# Crystals that contain lanthanum, longitudinal speeds of sound

I calculated the longitudinal speeds of sound of 20 crystals that contain lanthanum with SevenNet-l3i5 in SevenNet, and the table below lists the results. Unlike the other columns, the mean atomic mass is not computed but read off the formula.

```
crystal           structure  mean atomic mass (u)  longitudinal speed of sound (km/s)
LaScAl2O6            P4/mmm                  33.4                               7.766
La2ScAlO6                R3                  44.6                               5.676
LaLuAl2O6            P2_1/c                  46.4                               5.618
La4B2O5                C2/m                  59.8                               5.041
LaTaSe2O2              R-3m                  85.0                               4.612
LaTeO                  Cmce                  94.2                               4.039
LaYTa2O8                 P2                  59.8                               5.196
La3AlO6                 R32                  54.0                               5.429
La2FeSiO6               P-1                  45.8                               5.548
CsLaSb2O7            P4/mmm                  57.0                               4.615
La3Pd2                  R-3                 125.9                               2.573
La2SeSO2             Cmc2_1                  70.1                               4.679
La2O3                 P-4m2                  65.2                               5.075
LaYNb2O8                 P2                  45.1                               6.063
KLaRu2O6             P4/mmm                  47.6                               6.272
LaFeSe3    cubic perovskite                  86.3                               3.860
La4Se3N2               Pnnm                  91.2                               4.099
LaLuY2O6                 Pm                  58.8                               5.159
LaTaS2O2               R-3m                  69.3                               5.309
La2ScGaO6              C2/m                  48.8                               6.207
```

The longitudinal speed of sound of LaScAl2O6, 7.766 km/s, is the highest longitudinal speed of sound here, while that of La3Pd2, 2.573 km/s, is the lowest longitudinal speed of sound. The mean atomic mass and the longitudinal speed of sound tend to move in opposite directions in this table, although a few rows break the pattern.

One exception is LaTaS2O2: its mean atomic mass is higher than that of CsLaSb2O7 (69.3 u against 57.0 u), yet its longitudinal speed of sound is higher (5.309 km/s against 4.615 km/s). I split the table: the 17 crystals that contain oxygen average 5.430 km/s in longitudinal speed of sound, the remaining ones 3.511 km/s.